# Lattice parameter b, band gap and lattice parameter c of crystals of space group Fddd that contain oxygen from calculation

Listed below are 6 crystals of space group Fddd that contain oxygen, each with its lattice parameter b, band gap and lattice parameter c as calculated with r2SCAN+rVV10 in the unnamed code.

```json
[
  {"crystal": "LaHO", "b (Å)": 9.51, "band gap (eV)": 2.6, "c (Å)": 11.51},
  {"crystal": "AuHO", "b (Å)": 8.03, "band gap (eV)": 0.0, "c (Å)": 9.49},
  {"crystal": "ScHO", "b (Å)": 7.97, "band gap (eV)": 2.1, "c (Å)": 9.87},
  {"crystal": "InOF", "b (Å)": 8.37, "band gap (eV)": 2.2, "c (Å)": 10.20},
  {"crystal": "InHO", "b (Å)": 7.69, "band gap (eV)": 2.6, "c (Å)": 9.93},
  {"crystal": "YHO", "b (Å)": 8.70, "band gap (eV)": 2.6, "c (Å)": 10.68}
]
```

Broadly, the lattice parameter c and the lattice parameter b move in the same direction: the larger the one, the larger the other, with some exceptions. For InHO, the lattice parameter c of 9.93 Å exceeds the 9.49 Å of AuHO, yet its lattice parameter b is smaller, 7.69 Å against 8.03 Å, contrary to the trend. In the series ScHO 7.97 Å, YHO 8.70 Å, LaHO 9.51 Å, the lattice parameter b increases steadily from one member to the next. With 9.51 Å, LaHO has the largest lattice parameter b in the table, and InHO has the smallest, at 7.69 Å.